Ionisation energy and minimum direct gap computed for films with (11-20) faces

Table 1 gives calculated values of ionisation energy and minimum direct gap for 10 films with (11-20) faces. The calculations used LDA and were run in SIESTA 5.4.2. The atomic positions and cell shapes had been optimised with PBE in advance.

```
crystal,crystal structure,film,ionisation energy (eV),minimum direct gap (eV)
ZnGeN2(11-20),R3m,8.1 Å,5.76,0.4
Ga3SbAsP(11-20),P3m1,6.2 Å,5.11,0.4
AlBN2(11-20),R3m,7.2 Å,5.10,2.2
GaIn2Sb2As(11-20),P3m1,9.0 Å,4.81,0.8
MgCd2Te3(11-20),P3m1,9.3 Å,5.69,1.7
Li2Zn2AsP(11-20),R3m,8.3 Å,4.25,1.2
CaCN2(11-20),R-3m,9.3 Å,4.43,3.3
Ga2In3AsP4(11-20),R3m,8.2 Å,5.28,1.3
ScGaN2(11-20),P3m1,8.4 Å,4.44,1.8
Mg3Se2S(11-20),P3m1,8.3 Å,6.37,2.8
```

Of the crystals listed, Mg3Se2S(11-20) has the highest ionisation energy, at 6.37 eV. The lowest ionisation energy belongs to Li2Zn2AsP(11-20), at 4.25 eV. Within this table, the minimum direct gap and the ionisation energy show no evident correlation.